# Density, elastic constant C13 and elastic constant C44 for a set of crystals of space group I4/mmm

The table below lists the density, elastic constant C13 and elastic constant C44 of 10 crystals of space group I4/mmm, all calculated with PBEsol in the unnamed plane-wave code.

```
crystal   density (g/cm³)  C13 (GPa)  C44 (GPa)
TaNi3              12.452     186.74        135
TiMo8               9.831     158.49         96
GaCu2               8.771     124.28         74
InNiSn              8.483      49.66         37
Zr3RuN4             7.898     134.94         77
ZrCu2Si2            6.495     117.49         79
Al3Mo2              5.993     113.72        100
Ba3Y2O6             5.689      60.37         35
LaMg2Zn2            4.736      45.26         33
Li4CuF5             3.367      46.29         21
```

As a rule, though not without exceptions, the crystals whose density is higher are also those whose elastic constant C13 is higher. Not every pair follows the trend. Compare InNiSn and ZrCu2Si2: the density is 8.483 g/cm³ for InNiSn and 6.495 g/cm³ for ZrCu2Si2, while the elastic constant C13 is 49.66 GPa and 117.49 GPa, so here the elastic constant C13 is lower for the crystal whose density is higher. The density is highest for TaNi3, at 12.452 g/cm³, and lowest for Li4CuF5, at 3.367 g/cm³.